### The densities of states near the Fermi level of crystals of two elements

Using PBEsol in Quantum ESPRESSO, I worked out the densities of states near the Fermi level for 7 crystals of two elements, and these calculated values make up the table below. The column for mean atomic mass follows from the formula alone and did not need any calculation.

| crystal | structure | DOS within 0.2 eV of the Fermi level (states/eV per atom) | mean atomic mass (u) |
|---|---|---|---|
| GeSn | I2_12_12_1 | 0.1 | 95.67 |
| Cu5Pt | C2/m | 0.3 | 85.47 |
| Ti2N | I4_1/amd | 0.4 | 36.58 |
| Ca3Hg2 | P4/mbm | 0.8 | 104.28 |
| NiW | P4/mmm | 0.9 | 121.27 |
| AgMo4 | I4/mmm | 0.9 | 98.33 |
| Ir2B | antifluorite | 1.0 | 131.75 |

The data suggest that the density of states near the Fermi level tends to increase with the mean atomic mass, even if not every crystal follows this. GeSn and Ti2N are a case where the tendency fails, since GeSn has the higher mean atomic mass (95.67 u compared with 36.58 u) but a density of states near the Fermi level that is lower (0.1 states/eV per atom compared with 0.4 states/eV per atom).